### Crystals of space group I4/mmm: computed maximum zone-centre phonon frequency without LO shift and elastic constant C12

The table below lists the maximum zone-centre phonon frequency without LO shift and elastic constant C12 of 17 crystals of space group I4/mmm, all calculated with MACE-MPA-0 in MACE 0.3.16. Some of these crystals exist only on paper, and calculations like these do not show which of them can be made.

```
crystal	max. phonon at Γ, no LO shift (cm⁻¹)	C12 (GPa)
Y4Sb2O	411	59.43
Ni2PdSi6	321	116.38
Cs2Rb2Br2O	244	4.57
NiRu2	216	125.06
Zr3NbO8	632	96.87
CdFe4P4S	600	8.61
CuPt8	172	175.59
Rb2Li2Br2O	404	28.08
ZrCo2Pt2	186	174.20
CaMn2Ga2	210	50.39
FeCo4	222	48.06
MoSn2	136	98.19
PtBi2	89	56.65
La4InTe3	124	10.46
SrMnSn2	171	20.84
V7Ni	263	173.01
Si2Bi2O	974	49.53
```

As far as this table shows, the maximum zone-centre phonon frequency without LO shift cannot be told from the elastic constant C12.